# Band gap, mean nearest-neighbour distance and electron affinity across films that contain aluminium

The table lists band gap, mean nearest-neighbour distance and electron affinity for 11 films that contain aluminium. All values were calculated with PBE in GPAW.

| crystal | crystal structure | film | band gap (eV) | mean nearest-neighbour distance (Å) | electron affinity (eV) |
|---|---|---|---|---|---|
| AlSb(110) | zinc blende | 13.2 Å | 0.7 | 2.6804 | 4.1 |
| AlCuTe2(110) | I-42d | 6.5 Å | 0.3 | 2.5838 | 4.8 |
| AlGa2SbAs2(11-20) | P3m1 | 10.4 Å | 0.8 | 2.5114 | 4.1 |
| Al2In3As4P(010) | Cm | 8.4 Å | 1.3 | 2.4882 | 3.9 |
| Al2Ga3As5(11-20) | R3m | 6.1 Å | 0.4 | 2.4771 | 4.8 |
| Al2InAs3(11-20) | P3m1 | 4.2 Å | 1.8 | 2.4596 | 3.6 |
| Al3AsP2(010) | Imm2 | 17.6 Å | 1.0 | 2.3851 | 4.5 |
| AlP(10-10) | wurtzite | 13.5 Å | 1.8 | 2.3485 | 3.9 |
| LiAlS2(11-20) | R3m | 7.6 Å | 2.6 | 2.2309 | 3.5 |
| ScAlN2(110) | P4/mmm | 4.3 Å | 1.0 | 2.0552 | 2.5 |
| Al2CS(11-20) | P3m1 | 5.2 Å | 0.8 | 2.0052 | 3.7 |

- Crystals with a larger band gap tend to have a smaller electron affinity.
- One exception is AlP(10-10). Its band gap is larger than that of ScAlN2(110), 1.8 eV against 1.0 eV. Yet its electron affinity is larger, 3.9 eV against 2.5 eV.
- A further exception: Al3AsP2(010) has a larger band gap than Al2CS(11-20) (1.0 eV vs. 0.8 eV), but its electron affinity is larger (4.5 eV vs. 3.7 eV).